### Crystals that contain lead: calculated minimum direct gap and mean nearest-neighbour distance

I ran PBEsol calculations in GPAW 26.7.0 for 14 crystals that contain lead, and the table gives the minimum direct gap and mean nearest-neighbour distance that came out of them. The mean atomic mass is given by the formula and does not depend on the calculations.

| crystal | mean atomic mass (u) | minimum direct gap (eV) | mean nearest-neighbour distance (Å) |
|---|---|---|---|
| Ba3Pb2 (P4_32_12) | 165.28 | 0.471 | 3.37 |
| Cs2SnPbBr6 (Fm-3m) | 107.12 | 0.750 | 3.13 |
| Sn2PbTe2Se (P3m1) | 129.80 | 0.173 | 3.07 |
| Pb6Te2Se3S (Pm) | 147.28 | 0.259 | 3.04 |
| Pb4TeSe2S (Cm) | 143.30 | 0.277 | 3.02 |
| Pb2TeSe (P4mm) | 155.24 | 0.359 | 3.02 |
| PbBr2 (Pnma) | 122.34 | 3.152 | 2.97 |
| CdPb2Te2Se (P3m1) | 143.50 | 1.284 | 2.88 |
| MgPbSeS (R3m) | 85.63 | 1.017 | 2.76 |
| Cd2PbSeS2 (P3m1) | 95.85 | 1.293 | 2.60 |
| TiPbTeO2 (P4mm) | 82.93 | 0.721 | 2.21 |
| ZrSnPb2O6 (I4/m) | 72.03 | 2.311 | 2.17 |
| PbZrO3 (P4mm) | 69.28 | 2.552 | 2.12 |
| Pb2TeSeO6 (Pm) | 71.70 | 2.535 | 1.93 |

The mean nearest-neighbour distance ranges from 1.93 Å for Pb2TeSeO6 to 3.37 Å for Ba3Pb2. As a tendency, the mean atomic mass and the mean nearest-neighbour distance rise together in this table. The tendency does not hold for CdPb2Te2Se and Cs2SnPbBr6. The mean atomic mass of CdPb2Te2Se is 143.50 u and that of Cs2SnPbBr6 is 107.12 u, but the mean nearest-neighbour distance of CdPb2Te2Se, 2.88 Å, is smaller than the 3.13 Å of Cs2SnPbBr6.